# Calculated minimum direct gap and volume per atom for crystals of four elements

I ran PBEsol+U calculations in the unnamed code for 17 crystals of four elements, and the table gives the resulting minimum direct gap and volume per atom. The mean atomic mass was not a result of the calculations but followed from the formula.

| crystal | mean atomic mass (u) | minimum direct gap (eV) | volume per atom (Å³) |
|---|---|---|---|
| Zr2HfTiO8 (P-4m2) | 44.7 | 2.818 | 10.7 |
| NaLuTi2O6 (Amm2) | 39.0 | 3.166 | 11.5 |
| KLuTi2O6 (Amm2) | 40.6 | 3.075 | 11.7 |
| RbLuTi2O6 (Amm2) | 45.2 | 3.059 | 11.9 |
| BaCaTi2O6 (Fm-3m) | 36.9 | 2.306 | 12.1 |
| Sr2HfGeO6 (Fm-3m) | 52.2 | 4.566 | 12.3 |
| Sr2ZrGeO6 (Fm-3m) | 43.5 | 4.300 | 12.4 |
| Mg3Zn2CdO6 (P31m) | 34.3 | 1.556 | 12.5 |
| ZrHfTi2O8 (C222) | 41.1 | 2.708 | 12.8 |
| HfTiPb2O6 (P4mm) | 73.7 | 2.772 | 13.4 |
| ZrTiPb2O6 (Pmm2) | 64.9 | 2.709 | 13.6 |
| BaCaHf2O6 (Fm-3m) | 63.0 | 3.614 | 14.0 |
| BaCaZr2O6 (Fm-3m) | 45.6 | 3.229 | 14.2 |
| Ba2ZrSnO6 (Fm-3m) | 58.1 | 4.209 | 14.3 |
| Ba2ZrSnO6 (P4/mmm) | 58.1 | 2.644 | 14.3 |
| Zr2HfTiS8 (P-4m2) | 55.4 | 0.726 | 19.4 |
| Mg3Zn2CdSe6 (P31m) | 65.8 | 1.552 | 25.2 |

- There was a general tendency for a higher mean atomic mass to go with a larger volume per atom.
- This did not hold for Zr2HfTiO8 compared with Mg3Zn2CdO6. With a higher mean atomic mass of 44.7 u against 34.3 u, Zr2HfTiO8 still had a smaller volume per atom, 10.7 Å³ against 12.5 Å³.
- The volume per atom ranged from 10.7 Å³ for Zr2HfTiO8 up to 25.2 Å³ for Mg3Zn2CdSe6.
- Down one group, the volume per atom increased at each step, as the series NaLuTi2O6 11.5 Å³, KLuTi2O6 11.7 Å³, RbLuTi2O6 11.9 Å³ showed.
- ZrTiPb2O6 and Mg3Zn2CdSe6 had nearly the same mean atomic mass (64.9 u and 65.8 u) but clearly different volume per atom: 13.6 Å³ against 25.2 Å³.

Some of these crystals exist only on paper, and calculations like these did not tell whether all of them can be made.